For 7 crystals of space group Fd-3m we list here the mean nearest-neighbour distance, formation energy and net spin moment per atom, which were obtained from calculations with PBEsol, carried out in the unnamed plane-wave code.

<table>
<tr><th>crystal</th><th>mean nearest-neighbour distance (Å)</th><th>formation energy (eV/atom)</th><th>net moment per atom (μB)</th></tr>
<tr><td>Fe3N4</td><td>1.803</td><td>0.03</td><td>0.419</td></tr>
<tr><td>Mn3O4</td><td>1.952</td><td>-1.56</td><td>1.286</td></tr>
<tr><td>Y2Mn2O7</td><td>1.965</td><td>-2.70</td><td>0.545</td></tr>
<tr><td>Mn2Sb2O7</td><td>1.974</td><td>-1.46</td><td>0.545</td></tr>
<tr><td>La2Mn2O7</td><td>2.014</td><td>-2.55</td><td>0.545</td></tr>
<tr><td>NbCrN2</td><td>2.085</td><td>-0.82</td><td>0.527</td></tr>
<tr><td>NiPd</td><td>2.621</td><td>0.08</td><td>0.541</td></tr>
</table>

The net spin moment per atom broadly moves against the formation energy, so that crystals whose formation energy is higher tend to have a net spin moment per atom that is smaller. A departure from this tendency is seen for Mn3O4 and Y2Mn2O7. Of the two, Mn3O4 has the higher formation energy, -1.56 eV/atom compared with -2.70 eV/atom, whereas its net spin moment per atom, 1.286 μB, is larger than the 0.545 μB of Y2Mn2O7. Of the crystals listed, Mn3O4 has the largest net spin moment per atom, 1.286 μB, and Fe3N4 the smallest, at 0.419 μB.